This table gives calculated surface energy, work function and mean nearest-neighbour distance for 20 films that contain copper. The calculations used LDA and were run in VASP 6.6.1.

| crystal | crystal structure | film | surface energy (J/m²) | work function (eV) | mean nearest-neighbour distance (Å) |
|---|---|---|---|---|---|
| Al5Cu(001) | P2/m | 20.0 Å | 0.9 | 4.22 | 2.6476 |
| CuPtSn2(10-10) | P-3m1 | 14.2 Å | 1.1 | 4.60 | 2.6068 |
| CuAuSn2(010) | Pnnm | 3.6 Å | 0.7 | 4.56 | 2.6032 |
| Al2CuAg(110) | P4mm | 8.0 Å | 1.3 | 4.57 | 2.5894 |
| Ti3AlCu2(010) | Pmmn | 12.5 Å | 2.3 | 3.99 | 2.5433 |
| CuSn(10-10) | NiAs type | 14.1 Å | 1.1 | 4.60 | 2.5411 |
| InCoCuAu(110) | F-43m | 4.3 Å | 1.3 | 4.78 | 2.5374 |
| Al2CuRu(110) | P4/mmm | 4.3 Å | 2.0 | 4.97 | 2.5290 |
| InNiCu(11-20) | P3m1 | 8.4 Å | 1.3 | 4.74 | 2.4937 |
| Ni3CuPt2(001) | P2/m | 6.2 Å | 2.0 | 5.81 | 2.4906 |
| Al4CuRh(100) | I422 | 5.9 Å | 1.8 | 4.48 | 2.4402 |
| Al4CuRu(11-20) | R-3m | 8.1 Å | 1.6 | 4.64 | 2.4369 |
| LiCu2Sn(10-10) | P6_3/mmc | 7.3 Å | 1.7 | 5.02 | 2.4301 |
| NiCu(101) | P4/mmm | 12.0 Å | 2.1 | 5.39 | 2.4196 |
| CoCuAg(110) | I4mm | 7.4 Å | 1.7 | 4.86 | 2.4087 |
| Al5Ni2Cu2Pt(11-20) | P3m1 | 6.0 Å | 1.7 | 4.81 | 2.4045 |
| CrCuSe2(11-20) | R3m | 3.6 Å | 0.6 | 4.90 | 2.3268 |
| Ca2CuCl2O2(100) | I4/mmm | 5.7 Å | 1.1 | 4.88 | 2.2606 |
| Be3Cu(001) | C2/m | 12.8 Å | 2.4 | 4.72 | 2.1664 |
| Cu2IN(100) | I-4m2 | 5.3 Å | 0.6 | 5.41 | 1.9657 |

No clear relation between the surface energy and the mean nearest-neighbour distance is apparent in this table.